This table gives calculated values of the effective hole mass and mean nearest-neighbour distance for 9 crystals that contain tantalum. The calculations used PBEsol and were carried out in GPAW.

\begin{tabular}{lrr}
\hline
crystal & hole mass (mₑ) & mean nearest-neighbour distance (Å) \\
\hline
LuTa2AlO8 (Immm) & 0.9 & 1.9634 \\
Mg4Ta2Se9 (P-3c1) & 0.4 & 2.5625 \\
TaAg3Te2Se2 (Cmm2) & 0.4 & 2.5719 \\
TaNbO5 (Pmn2\_1) & 2.2 & 1.8709 \\
Li2TaNbSe6 (R3) & 0.3 & 2.4827 \\
TaFeSb (half-Heusler) & 0.9 & 2.5501 \\
TaTlCu2S4 (Ama2) & 1.1 & 2.4007 \\
LaTaSi2O8 (I-4m2) & 1.2 & 1.7511 \\
Lu2TaNbO8 (P2) & 1.7 & 1.9612 \\
\hline
\end{tabular}

The largest effective hole mass in the table belongs to TaNbO5, with 2.2 mₑ. The smallest effective hole mass is that of Li2TaNbSe6, with 0.3 mₑ. In general, the mean nearest-neighbour distance tends to be smaller where the effective hole mass is larger.

One deviation concerns Mg4Ta2Se9 and Li2TaNbSe6. The effective hole mass is larger for Mg4Ta2Se9, at 0.4 mₑ against 0.3 mₑ, but the mean nearest-neighbour distance of Mg4Ta2Se9, 2.5625 Å, is larger than that of Li2TaNbSe6, 2.4827 Å. A comparison of averages gives a mean effective hole mass of 0.4 mₑ for the 3 crystals that contain selenium, against 1.3 mₑ for all other entries.